For this report I calculated the band gap and formation energy of 12 crystals that contain oxygen with r2SCAN, using GPAW 26.7.0, and the results are collected in the table. I added the mean atomic mass for comparison. It is taken from the formula and is not an output of the calculations.

```
crystal    structure  band gap (eV)  formation energy (eV/atom)  mean atomic mass (u)
Nb3MoO8         Cmmm            0.0                     −2.6167                    42
Ca2IrO4         Cmce            0.0                     −2.2003                    48
Zr3NbO8         Pmmm            0.0                     −3.4010                    41
NbCuO3          R-3c            0.4                     −2.1085                    41
ScInCu2O4       C2/m            1.5                     −1.9304                    44
NaAgCO3     P6_3/mmc            1.5                     −1.3330                    32
YGe3H3O6         R3m            2.4                     −1.4687                    31
Sr2HfTiO6       Amm2            3.0                     −3.5088                    50
Sr2SO5          C2/m            3.5                     −2.4591                    36
Sr2HfSnO6     P4/mbm            3.7                     −3.0663                    57
Zn2SiH2O5       Imm2            3.8                     −1.8538                    24
Ca2HfSnO6       C2/m            4.8                     −3.0530                    47
```

When I compared the mean atomic mass with the formation energy, a higher mean atomic mass was most of the time linked to a lower formation energy. An example that breaks the pattern is Ca2IrO4 compared with Zr3NbO8. Its mean atomic mass (48 u) is higher than that of Zr3NbO8 (41 u), and still its formation energy (−2.2003 eV/atom) is higher than the −3.4010 eV/atom of Zr3NbO8. If I only take the 3 crystals that contain hafnium, the mean formation energy is −3.2094 eV/atom. The other crystals give a mean of −2.1524 eV/atom.